The table below lists the minimum direct gap, surface energy, ionisation energy and mean nearest-neighbour distance of 11 films with (10-10) faces. All values were calculated with PBEsol in Quantum ESPRESSO 7.5.

```json
[
  {"crystal": "SiO2(10-10)", "crystal structure": "P3_221", "film": "11.4 Å", "minimum direct gap (eV)": 2.59, "surface energy (J/m²)": 2.53, "ionisation energy (eV)": 7.411, "mean nearest-neighbour distance (Å)": 1.59},
  {"crystal": "BeO(10-10)", "crystal structure": "wurtzite", "film": "18.7 Å", "minimum direct gap (eV)": 5.85, "surface energy (J/m²)": 1.52, "ionisation energy (eV)": 7.131, "mean nearest-neighbour distance (Å)": 1.62},
  {"crystal": "Al2GaInO6(10-10)", "crystal structure": "P-3m1", "film": "5.5 Å", "minimum direct gap (eV)": 1.74, "surface energy (J/m²)": 1.00, "ionisation energy (eV)": 6.345, "mean nearest-neighbour distance (Å)": 1.87},
  {"crystal": "MgO(10-10)", "crystal structure": "wurtzite", "film": "8.6 Å", "minimum direct gap (eV)": 3.03, "surface energy (J/m²)": 1.38, "ionisation energy (eV)": 5.496, "mean nearest-neighbour distance (Å)": 1.92},
  {"crystal": "ScGa2InO6(10-10)", "crystal structure": "P-3m1", "film": "11.5 Å", "minimum direct gap (eV)": 2.00, "surface energy (J/m²)": 1.03, "ionisation energy (eV)": 6.427, "mean nearest-neighbour distance (Å)": 1.96},
  {"crystal": "K2GeF6(10-10)", "crystal structure": "P-3m1", "film": "14.6 Å", "minimum direct gap (eV)": 6.01, "surface energy (J/m²)": 0.21, "ionisation energy (eV)": 7.359, "mean nearest-neighbour distance (Å)": 2.03},
  {"crystal": "BaCa2F6(10-10)", "crystal structure": "P-3m1", "film": "14.0 Å", "minimum direct gap (eV)": 5.80, "surface energy (J/m²)": 0.51, "ionisation energy (eV)": 6.762, "mean nearest-neighbour distance (Å)": 2.31},
  {"crystal": "ZnSe(10-10)", "crystal structure": "wurtzite", "film": "3.5 Å", "minimum direct gap (eV)": 2.29, "surface energy (J/m²)": 0.31, "ionisation energy (eV)": 5.713, "mean nearest-neighbour distance (Å)": 2.37},
  {"crystal": "NaS(10-10)", "crystal structure": "P-62m", "film": "11.0 Å", "minimum direct gap (eV)": 1.06, "surface energy (J/m²)": 0.48, "ionisation energy (eV)": 3.687, "mean nearest-neighbour distance (Å)": 2.45},
  {"crystal": "CdS(10-10)", "crystal structure": "wurtzite", "film": "10.7 Å", "minimum direct gap (eV)": 1.41, "surface energy (J/m²)": 0.39, "ionisation energy (eV)": 5.927, "mean nearest-neighbour distance (Å)": 2.47},
  {"crystal": "BaCl2(10-10)", "crystal structure": "P-62m", "film": "13.9 Å", "minimum direct gap (eV)": 4.62, "surface energy (J/m²)": 0.29, "ionisation energy (eV)": 6.860, "mean nearest-neighbour distance (Å)": 3.04}
]
```

In the surface energy column, the top value is found for SiO2(10-10) and the bottom value for K2GeF6(10-10), 2.53 J/m² and 0.21 J/m² respectively. As a rule, where the mean nearest-neighbour distance is larger, the surface energy is lower. Compare NaS(10-10) with K2GeF6(10-10): although NaS(10-10) has the larger mean nearest-neighbour distance, 2.45 Å as opposed to 2.03 Å, its surface energy (0.48 J/m²) is higher than that of K2GeF6(10-10) (0.21 J/m²).